## Maximum shift of a host atom and density of states near the Fermi level for a set of point defects in crystals that contain aluminium

For 12 point defects in crystals that contain aluminium, the maximum shift of a host atom and density of states near the Fermi level were calculated with PBE using VASP. The results are given in the table.

<table>
<tr><th>crystal</th><th>crystal structure</th><th>defect</th><th>max. shift of a host atom (Å)</th><th>DOS within 0.4 eV of the Fermi level (states/eV per atom)</th></tr>
<tr><td>TaNbAl6</td><td>P4/mmm</td><td>Al-on-Ta antisite, cell of 32 atoms</td><td>0.041</td><td>0.280</td></tr>
<tr><td>AlGaAsN</td><td>P3m1</td><td>Al-on-Ga antisite, cell of 36 atoms</td><td>0.041</td><td>0.105</td></tr>
<tr><td>TaAl</td><td>R-3m</td><td>Ta vacancy, cell of 31 atoms</td><td>0.057</td><td>0.697</td></tr>
<tr><td>MnAl4Cu</td><td>I422</td><td>Mn-on-Al antisite, cell of 24 atoms</td><td>0.096</td><td>0.476</td></tr>
<tr><td>TiAl6W</td><td>C2/m</td><td>Al vacancy (next to 8 Al, 2 Ti and 2 W), cell of 23 atoms</td><td>0.108</td><td>0.378</td></tr>
<tr><td>Al3NiAg2</td><td>P4/mmm</td><td>H interstitial, cell of 25 atoms</td><td>0.134</td><td>0.299</td></tr>
<tr><td>TaAlB4</td><td>Pmmm</td><td>B vacancy (site 2 of 2), cell of 23 atoms</td><td>0.160</td><td>0.181</td></tr>
<tr><td>Al5Cu3</td><td>Pmm2</td><td>Al-on-Cu antisite (site 1 of 2), cell of 32 atoms</td><td>0.163</td><td>0.339</td></tr>
<tr><td>Al3Pd2</td><td>P-3m1</td><td>Al-on-Pd antisite, cell of 30 atoms</td><td>0.182</td><td>0.222</td></tr>
<tr><td>TaAl6Cu2Mo2</td><td>Cm</td><td>Al vacancy (next to 6 Al, 2 Cu, 3 Mo and 1 Ta), cell of 32 atoms</td><td>0.427</td><td>0.510</td></tr>
<tr><td>Al3NiRu</td><td>I4mm</td><td>Al vacancy (next to 2 Al, 4 Ni and 4 Ru), cell of 24 atoms</td><td>0.479</td><td>0.379</td></tr>
<tr><td>AlInBAs3</td><td>P3m1</td><td>O interstitial, cell of 25 atoms</td><td>0.505</td><td>0.070</td></tr>
</table>

No clear relation between the maximum shift of a host atom and the density of states near the Fermi level is apparent in this table.